# Crystals of space group P-4m2: volume per atom, maximum zone-centre phonon frequency without LO shift and density

Calculated with PET-OMAD-S in UPET, the volume per atom, maximum zone-centre phonon frequency without LO shift and density of 9 crystals of space group P-4m2 are listed here. Mean atomic mass needs no calculation and is derived from the formula.

```
crystal    mean atomic mass (u)  volume per atom (Å³)  max. phonon at Γ, no LO shift (cm⁻¹)  density (g/cm³)
ScBN2                        21                 9.554                                 796.5              3.6
HgSnSe2                     119                32.890                                 150.7              6.0
Li3MgCd4                     62                18.392                                 332.1              5.6
Li3MgIn4                     63                20.879                                 315.7              5.0
HfSnO4                       60                11.223                                 678.2              8.9
ScInN2                       47                14.840                                 585.3              5.3
YTaGa3Ag3                   100                17.779                                 202.5              9.4
TaAl2W5                     144                15.490                                 335.3             15.5
KBaInP2                      71                37.323                                 274.9              3.1
```

Volume per atom ranges from 9.554 Å³ for ScBN2 to 37.323 Å³ for KBaInP2. Where the maximum zone-centre phonon frequency without LO shift is higher, the volume per atom is mostly smaller. An exception is Li3MgIn4. Its maximum zone-centre phonon frequency without LO shift, 315.7 cm⁻¹, is higher than that of YTaGa3Ag3, 202.5 cm⁻¹, but its volume per atom, 20.879 Å³, is larger than the 17.779 Å³ of YTaGa3Ag3.